The table lists 12 phosphorus-doped crystals with their density of states near the Fermi level and substitution energy, calculated with PBEsol in the unnamed plane-wave code.

```json
[
  {"crystal": "TaN", "crystal structure": "WC type", "defect": "P-doped, cell of 36 atoms", "DOS within 0.4 eV of the Fermi level (states/eV per atom)": 0.067, "substitution energy (eV)": 3.08},
  {"crystal": "ScInSe2", "crystal structure": "R3m", "defect": "P-doped, cell of 28 atoms", "DOS within 0.4 eV of the Fermi level (states/eV per atom)": 0.139, "substitution energy (eV)": 1.39},
  {"crystal": "Si3Sn", "crystal structure": "Cm", "defect": "P-doped, cell of 24 atoms", "DOS within 0.4 eV of the Fermi level (states/eV per atom)": 0.195, "substitution energy (eV)": -0.09},
  {"crystal": "GeSn", "crystal structure": "P3m1", "defect": "P-doped, cell of 24 atoms", "DOS within 0.4 eV of the Fermi level (states/eV per atom)": 0.208, "substitution energy (eV)": 0.42},
  {"crystal": "PtTeS", "crystal structure": "Cm", "defect": "P-doped, cell of 36 atoms", "DOS within 0.4 eV of the Fermi level (states/eV per atom)": 0.275, "substitution energy (eV)": 0.02},
  {"crystal": "ThB2C", "crystal structure": "R-3m", "defect": "P-doped, cell of 24 atoms", "DOS within 0.4 eV of the Fermi level (states/eV per atom)": 0.328, "substitution energy (eV)": 0.88},
  {"crystal": "Ir3Te4Se4", "crystal structure": "P-1", "defect": "P-doped, cell of 33 atoms", "DOS within 0.4 eV of the Fermi level (states/eV per atom)": 0.359, "substitution energy (eV)": 0.18},
  {"crystal": "InSb", "crystal structure": "Cmcm", "defect": "P-doped, cell of 24 atoms", "DOS within 0.4 eV of the Fermi level (states/eV per atom)": 0.359, "substitution energy (eV)": 0.28},
  {"crystal": "Ti8C5", "crystal structure": "R-3m", "defect": "P-doped, cell of 26 atoms", "DOS within 0.4 eV of the Fermi level (states/eV per atom)": 0.491, "substitution energy (eV)": 0.19},
  {"crystal": "RuO3", "crystal structure": "P6_322", "defect": "P-doped, cell of 24 atoms", "DOS within 0.4 eV of the Fermi level (states/eV per atom)": 0.495, "substitution energy (eV)": -2.10},
  {"crystal": "Sb3Te2", "crystal structure": "R-3m", "defect": "P-doped, cell of 65 atoms", "DOS within 0.4 eV of the Fermi level (states/eV per atom)": 0.513, "substitution energy (eV)": 0.89},
  {"crystal": "RuO2", "crystal structure": "P4_2/mnm", "defect": "P-doped, cell of 24 atoms", "DOS within 0.4 eV of the Fermi level (states/eV per atom)": 0.638, "substitution energy (eV)": 3.43}
]
```

The highest density of states near the Fermi level belongs to P-doped RuO2, at 0.638 states/eV per atom. The lowest belongs to P-doped TaN, at 0.067 states/eV per atom. Knowing the density of states near the Fermi level of a crystal in this table says little about its substitution energy.

Each defect energy is for a neutral defect, with the pure elements as the source and sink of atoms.